Crystals that contain nickel: density of states near the Fermi level, maximum atomic spin moment and degree of spin polarisation near the Fermi level

Calculated density of states near the Fermi level, maximum atomic spin moment and degree of spin polarisation near the Fermi level are given for 18 crystals that contain nickel, using SCAN as implemented in VASP 6.6.1. Geometry relaxation had been carried out with PBE before these calculations. Mean atomic mass is derived from composition, not from the calculations.

```
crystal,structure,DOS within 0.2 eV of the Fermi level (states/eV per atom),max. spin moment of an atom (μB),mean atomic mass (u),degree of spin polarisation (%)
Ni3Pd,P-6m2,1.49,0.9,70.62,78.66
Ni3Pd,Pmmm,1.23,0.9,70.62,76.78
Ni3Pt,Cu3Au type,1.20,0.9,92.79,73.52
Ni3Pd,Fm-3m,0.96,0.8,70.62,73.36
Ni3Pt,Cmmm,0.87,0.9,92.79,62.58
Ni3Pd2,R-3m,0.83,1.1,77.78,65.71
Fe4CoNi2,R-3m,0.82,3.0,57.10,65.97
FeNi3,P-6m2,0.79,2.9,57.98,64.79
Ni3Pt,P-6m2,0.76,1.1,92.79,56.06
Ba2MnNiO6,P4/mmm,0.70,2.6,48.43,67.79
Co3Ni3Cu2,P4mm,0.67,2.0,60.00,52.42
Mn2Co3Ni3,P4mm,0.61,3.6,57.84,45.99
Ba2FeNiO6,P4/mmm,0.56,3.2,48.52,40.54
FeNiB,Fmmm,0.55,2.4,41.78,46.41
MnNi2Ge,Heusler,0.54,3.8,61.24,19.52
MnFeNi3Pd3,P-4m2,0.50,3.9,75.77,44.62
Al2CoNi,P4/mmm,0.35,0.8,42.90,16.00
Mn2NiCuSb2,R3m,0.19,4.2,79.27,77.89
```

Where the degree of spin polarisation near the Fermi level is higher, the density of states near the Fermi level is usually higher too. Compared with Ni3Pt (P-6m2), Mn2NiCuSb2 has a higher degree of spin polarisation near the Fermi level (77.89 % versus 56.06 %) and yet a lower density of states near the Fermi level (0.19 states/eV per atom versus 0.76 states/eV per atom). Nearly the same degree of spin polarisation near the Fermi level (78.66 %, 77.89 %) does not imply similar density of states near the Fermi level, as Ni3Pd (P-6m2) (1.49 states/eV per atom) and Mn2NiCuSb2 (0.19 states/eV per atom) show.